### Calculated surface energy, band gap, density of states near the Fermi level and mean nearest-neighbour distance for films with (11-20) faces

Values of surface energy, band gap, density of states near the Fermi level and mean nearest-neighbour distance for 9 films with (11-20) faces follow. They were calculated with PBEsol in GPAW 26.7.0.

\begin{tabular}{lrrrrrr}
\hline
crystal & crystal structure & film & surface energy (J/m²) & band gap (eV) & DOS within 0.2 eV of the Fermi level (states/eV per atom) & mean nearest-neighbour distance (Å) \\
\hline
TaWN2(11-20) & P3m1 & 7.6 Å & 1.52 & 0.0 & 0.46 & 1.99 \\
Si4GeC(11-20) & P3m1 & 5.5 Å & 1.06 & 0.0 & 0.30 & 2.11 \\
VReB4(11-20) & P-6m2 & 8.6 Å & 3.67 & 0.0 & 0.45 & 1.86 \\
Mn2BiAs(11-20) & P-6m2 & 5.7 Å & 1.10 & 0.0 & 0.64 & 2.53 \\
Al3NiPt(11-20) & P3m1 & 8.2 Å & 1.71 & 0.0 & 0.34 & 2.45 \\
Si3C(11-20) & R3m & 10.0 Å & 0.97 & 0.0 & 0.31 & 2.00 \\
Al3CoCu(11-20) & P3m1 & 8.1 Å & 1.78 & 0.0 & 0.48 & 2.40 \\
Y2In(11-20) & P6\_3/mmc & 5.3 Å & 1.02 & 0.0 & 1.64 & 3.18 \\
SrGaCu2(11-20) & R-3m & 8.5 Å & 1.07 & 0.0 & 0.68 & 2.58 \\
\hline
\end{tabular}

- On the whole, the density of states near the Fermi level is higher where the mean nearest-neighbour distance is larger.
- Si4GeC(11-20) is an exception: its mean nearest-neighbour distance is larger than that of VReB4(11-20) (2.11 Å against 1.86 Å), yet its density of states near the Fermi level is lower (0.30 states/eV per atom against 0.45 states/eV per atom).
- Another exception: Al3NiPt(11-20) exceeds TaWN2(11-20) in mean nearest-neighbour distance (2.45 Å against 1.99 Å), while its density of states near the Fermi level of 0.34 states/eV per atom is lower than the 0.46 states/eV per atom of TaWN2(11-20).
- The mean nearest-neighbour distance is largest for Y2In(11-20) (3.18 Å) and smallest for VReB4(11-20) (1.86 Å).